We report the formation energy and Drude plasma energy of 9 crystals that contain hydrogen. Each value was calculated with PBEsol, as implemented in VASP 6.6.1.

| crystal | structure | formation energy (eV/atom) | Drude plasma energy (eV) |
|---|---|---|---|
| TiH2 | rutile | -0.353 | 2.5 |
| Na2PdH2 | I4/mmm | -0.257 | 2.5 |
| HfH2 | I4/mmm | -0.591 | 4.0 |
| SrGa2H2 | P-3m1 | -0.472 | 1.7 |
| TiH2 | fluorite | -0.593 | 2.9 |
| ScH2 | fluorite | -0.758 | 4.8 |
| Li2PdH2 | I4/mmm | -0.455 | 3.4 |
| LuH2 | fluorite | -0.743 | 5.1 |
| LaH2 | fluorite | -0.677 | 4.0 |

Values of the Drude plasma energy lie between 1.7 eV, for SrGa2H2, and 5.1 eV, for LuH2. Where the Drude plasma energy is higher, the formation energy is usually lower. TiH2 (rutile) departs from this trend. Its Drude plasma energy is higher than that of SrGa2H2 (2.5 eV against 1.7 eV), yet its formation energy is higher (-0.353 eV/atom against -0.472 eV/atom).